**Computed mean nearest-neighbour distance and maximum zone-centre phonon frequency without LO shift for crystals that contain iron**

Below are PET-OMat-S values of mean nearest-neighbour distance and maximum zone-centre phonon frequency without LO shift for 16 crystals that contain iron, all calculated with UPET.

| crystal | structure | mean nearest-neighbour distance (Å) | max. phonon at Γ, no LO shift (cm⁻¹) |
|---|---|---|---|
| MnFe2Pd3 | P2/m | 2.630 | 234 |
| Fe2NiPt | Pmm2 | 2.600 | 252 |
| Fe5CoSe6 | P-3m1 | 2.540 | 180 |
| Ga2FeMoGe2 | P-4m2 | 2.538 | 245 |
| AlFe2Mo | Heusler | 2.530 | 338 |
| FeCoPt | P3m1 | 2.528 | 255 |
| FeNi2Pt | R3m | 2.527 | 273 |
| Mn4FeNi5 | P4/mmm | 2.512 | 256 |
| MnFe2Co8Pt | Pmm2 | 2.497 | 275 |
| Mn2Fe5Ni | Amm2 | 2.438 | 304 |
| GaFe | P2_13 | 2.431 | 281 |
| FePtSi2 | P2_1 | 2.385 | 377 |
| GaFe3P | Pm-3m | 2.256 | 558 |
| SrFe2PbO6 | P4/mmm | 2.118 | 506 |
| SrHfFe2O6 | R32 | 2.028 | 700 |
| FePdB2 | Imma | 2.001 | 730 |

Across the table, a higher maximum zone-centre phonon frequency without LO shift generally occurs with a smaller mean nearest-neighbour distance. AlFe2Mo runs against this trend: its maximum zone-centre phonon frequency without LO shift is higher than that of Mn4FeNi5 (338 cm⁻¹ against 256 cm⁻¹), yet its mean nearest-neighbour distance is larger (2.530 Å against 2.512 Å). Values of maximum zone-centre phonon frequency without LO shift range from 180 cm⁻¹ for Fe5CoSe6 to 730 cm⁻¹ for FePdB2.